The table lists the minimum optical phonon frequency and product of resistivity and mean free path of 10 crystals of space group P3m1 that contain palladium. All values were calculated with PBEsol in VASP.

| crystal | min. optical phonon at Γ (cm⁻¹) | resistivity × mean free path (×10⁻¹⁶ Ω m²) |
|---|---|---|
| InAuPd2 | 49 | 10.823 |
| GaAuPdSb | 67 | 12.342 |
| CuAgPdSb | 68 | 9.888 |
| AuPdSnBi | 70 | 10.879 |
| InCuAgPd | 71 | 10.250 |
| InAuPdSb | 76 | 13.254 |
| GaAuPdSn | 76 | 9.650 |
| CoNiPd | 96 | 5.885 |
| CuPdSnSb | 107 | 10.090 |
| CoCuPdSn | 117 | 37.542 |

We find no clear link between the minimum optical phonon frequency and the product of resistivity and mean free path here. The smallest product of resistivity and mean free path belongs to CoNiPd (5.885 ×10⁻¹⁶ Ω m²). The largest belongs to CoCuPdSn (37.542 ×10⁻¹⁶ Ω m²).